## Films with (100) faces and their density of states near the Fermi level and surface energy

We ran PBEsol calculations in VASP on 9 films with (100) faces, and what you see in the table are the resulting density of states near the Fermi level and surface energy.

```
crystal,crystal structure,film,DOS within 0.2 eV of the Fermi level (states/eV per atom),surface energy (J/m²)
HgTe(100),I-4m2,14.7 Å,0.36,0.2
InNiAg(100),I4mm,6.3 Å,0.59,1.2
Si5Ge3C2(100),I-4m2,5.4 Å,0.49,1.3
Al6Co(100),I4/mmm,5.6 Å,0.50,1.3
Nb2RuWN3(100),Imm2,8.4 Å,0.49,1.6
Al2Ni(100),Immm,6.2 Å,0.39,1.7
YCo2Ge2(100),I4/mmm,5.9 Å,0.90,2.0
Hf3Ge2(100),P4/mbm,10.7 Å,0.87,2.4
FeCo8(100),I4/mmm,14.8 Å,1.11,2.9
```

For surface energy, the two ends are FeCo8(100) at 2.9 J/m² and HgTe(100) at 0.2 J/m². A crystal with a higher surface energy here usually also has a higher density of states near the Fermi level, though it isn't a strict rule. Against the trend, Al2Ni(100) has a higher surface energy than InNiAg(100), 1.7 J/m² against 1.2 J/m², and a density of states near the Fermi level that is lower, 0.39 states/eV per atom against 0.59 states/eV per atom. Take the 3 crystals that contain cobalt. Their mean surface energy is 2.1 J/m². For the remaining crystals it's 1.4 J/m².